**Work function and density of states near the Fermi level of films that contain titanium**

This table holds calculated work function and density of states near the Fermi level for 14 films that contain titanium. The method is WC, and the program is SIESTA. The geometries come from an earlier relaxation with PBEsol, not from the method used for the values.

```
crystal            crystal structure    film  work function (eV)  DOS within 0.2 eV of the Fermi level (states/eV per atom)
Ti2CN(11-20)                    R-3m   7.5 Å               3.353                                                       0.34
Ti2AuPt(110)                  P4/mmm   6.0 Å               3.903                                                       1.01
TiMo(110)                  CsCl type   4.4 Å               4.080                                                       1.55
TiNbAl2Ru4(10-10)               R-3m   5.0 Å               4.006                                                       0.75
Hf2TiC2O(110)                 I4/mmm   4.5 Å               2.609                                                       0.40
ZrTiSi4(110)                    F222   4.3 Å               3.354                                                       0.41
Ti3NbCN3(010)                     Cm   6.0 Å               3.322                                                       0.44
TiO(100)                        C2/m  12.3 Å               2.604                                                       0.60
Ti3CN2(001)                     Immm  13.5 Å               2.657                                                       0.38
Ba2TiNbS6(10-10)               P-3m1  17.5 Å               3.584                                                       0.11
TiNbCu4(110)                    Amm2   3.8 Å               3.461                                                       0.88
Ti2TaMo3(010)                   Cmmm   9.2 Å               4.304                                                       1.05
Ti2CuAu(110)                    P4mm   6.8 Å               4.198                                                       1.02
TiVSi4(110)                     F222   4.0 Å               3.792                                                       0.67
```

Crystals with a larger work function mostly have a higher density of states near the Fermi level too. Compare Ba2TiNbS6(10-10) and TiO(100). The work function of Ba2TiNbS6(10-10) is larger, 3.584 eV against 2.604 eV, but its density of states near the Fermi level is lower: 0.11 states/eV per atom against 0.60 states/eV per atom. The density of states near the Fermi level ranges from 0.11 states/eV per atom for Ba2TiNbS6(10-10) up to 1.55 states/eV per atom for TiMo(110). If we group by whether the crystals contain carbon, the 4 that do average 0.39 states/eV per atom in density of states near the Fermi level, and the others 0.81 states/eV per atom.